## Crystals of three elements, with formation energies

We calculated the formation energies of 11 crystals of three elements with r2SCAN, using GPAW. The table collects the results. The mean atomic mass is read off the formula. It is not an output of the calculations.

```
crystal            mean atomic mass (u)  formation energy (eV/atom)
Ti2SiGe (Immm)                       49                       -0.49
HfNb5N6 (Cmmm)                       61                       -1.26
Pd2Si3Ge (Pn-3m)                     62                       -0.12
WMo2N3 (P-3m1)                       70                       -0.41
SiGe9Sn2 (Cm)                        77                        0.06
BaPd2P2 (P4/mmm)                     82                       -0.89
WSiGe (Cmcm)                         95                       -0.07
Ta6WC7 (C2/m)                        97                       -0.59
ScTlSe2 (I4/mcm)                    102                       -1.28
KIn6Ag4 (P-6m2)                     105                       -0.13
Lu2Pd2Sn (P4/mbm)                   136                       -0.96
```

The formation energy ranges from -1.28 eV/atom for ScTlSe2 up to 0.06 eV/atom for SiGe9Sn2. Knowing the formation energy of a crystal in this table tells us little about its mean atomic mass. The 4 crystals that contain germanium have a mean formation energy of -0.15 eV/atom. The others average -0.79 eV/atom. HfNb5N6 (formation energy -1.26 eV/atom) and ScTlSe2 (formation energy -1.28 eV/atom) are nearly level in formation energy. In mean atomic mass they differ clearly, 61 u against 102 u.